Calculated values of net spin moments per atom for 6 crystals of space group C2/c that contain oxygen are collected in the table. The calculations used r2SCAN in VASP. All structures come from an earlier relaxation with PBE+U, a different method. The mean atomic mass is not a result of the calculations but follows directly from the formula.

| crystal | net moment per atom (μB) | mean atomic mass (u) |
|---|---|---|
| Na2Mn3GaO8 | 0.714 | 29.2 |
| RbKNiO2 | 0.000 | 43.1 |
| MnNi2Sn3O9 | 0.000 | 44.8 |
| VPbP2O8 | 0.083 | 37.3 |
| Rb3Mn2O2F7 | 0.429 | 37.9 |
| VPO4F | 0.143 | 23.6 |

On the whole, the crystals with a higher mean atomic mass are those with a smaller net spin moment per atom, with some exceptions. Against the trend, the net spin moment per atom of Na2Mn3GaO8 (0.714 μB) is larger than that of VPO4F (0.143 μB), even though the mean atomic mass of Na2Mn3GaO8 is higher, 29.2 u against 23.6 u.